**Calculated densities of states near the Fermi level for crystals of two elements**

The following table gives densities of states near the Fermi level for 7 crystals of two elements, as calculated by CP2K 2026.2 at the rev-vdW-DF2 level. Before the property calculations, each structure was relaxed with LDA. The mean atomic mass listed for each crystal follows directly from its formula.

```
crystal  structure  mean atomic mass (u)  DOS within 0.2 eV of the Fermi level (states/eV per atom)
TiB           Pnma                    29                                                        0.5
Al5Co2        C2/m                    36                                                        0.4
NbN        WC type                    53                                                        0.1
SrSi          Cmcm                    58                                                        0.3
Pd2Ge        P-62m                    95                                                        0.2
LiHg3     P6_3/mmc                   152                                                        0.3
Tl3Pb     P6_3/mmc                   205                                                        0.5
```

There is no evident relation between mean atomic mass and density of states near the Fermi level among these crystals.